For 12 crystals that contain sulfur, the minimum direct gaps were calculated with LDA (VWN), using FLEUR. The results are given in the following table. These calculations were performed on structures relaxed in advance with PBE+D3(BJ). Values of the mean atomic mass were taken from the chemical formula and did not come from the calculations.

```
crystal     structure  mean atomic mass (u)  minimum direct gap (eV)
SiS2         P4_2/nmc                 30.74                      1.7
HfSeS           P-3m1                 96.51                      1.4
SiSeS            P3m1                 46.37                      1.3
W3MoSe5S3        P3m1                 94.88                      1.3
Hf2SeS3          P3m1                 88.69                      1.2
ReSeS             P-1                 99.08                      1.2
Mo2SeS3          Pmm2                 61.18                      1.1
GeS2         P4_2/nmc                 45.58                      1.0
Sn3Se2S4           Cm                 71.37                      0.8
Ga3InSe2S2       P3m1                 68.26                      0.7
SnS2         P4_2/nmc                 60.94                      0.7
InS               R3m                 73.44                      0.5
```

The minimum direct gap was largest for SiS2, at 1.7 eV, and smallest for InS, at 0.5 eV. No clear relation between the mean atomic mass and the minimum direct gap was evident in this table. In the series SiS2 1.7 eV, GeS2 1.0 eV, SnS2 0.7 eV, where a single element was replaced by the next one down its group, the minimum direct gap fell at each step.